## Computed formation energy and volume per atom for crystals of space group P4/mmm

For 7 crystals of space group P4/mmm I computed the formation energy and volume per atom with rSCAN. The calculations were carried out in GPAW, and the table summarizes the results.

<table>
<tr><th>crystal</th><th>formation energy (eV/atom)</th><th>volume per atom (Å³)</th></tr>
<tr><td>GeSnTe2</td><td>-0.0890</td><td>29.49</td></tr>
<tr><td>GeSnSe2</td><td>-0.2317</td><td>24.79</td></tr>
<tr><td>AlInSe2</td><td>-0.4435</td><td>22.88</td></tr>
<tr><td>GeSnS2</td><td>-0.2419</td><td>22.11</td></tr>
<tr><td>NbRh</td><td>-0.4558</td><td>15.65</td></tr>
<tr><td>YAlN2</td><td>-1.2092</td><td>12.00</td></tr>
<tr><td>ScAlN2</td><td>-1.6300</td><td>9.97</td></tr>
</table>

In this set, the volume per atom is largest for GeSnTe2 and smallest for ScAlN2, at 29.49 Å³ and 9.97 Å³ respectively. As a rule, though not without exception, a crystal with a larger volume per atom also has a higher formation energy here. The trend breaks down for AlInSe2 relative to GeSnS2. Its volume per atom is larger, at 22.88 Å³ against 22.11 Å³, but its formation energy is lower, at -0.4435 eV/atom against -0.2419 eV/atom. The 3 crystals that contain germanium have a mean volume per atom of 25.46 Å³, compared with 15.12 Å³ for the remaining ones.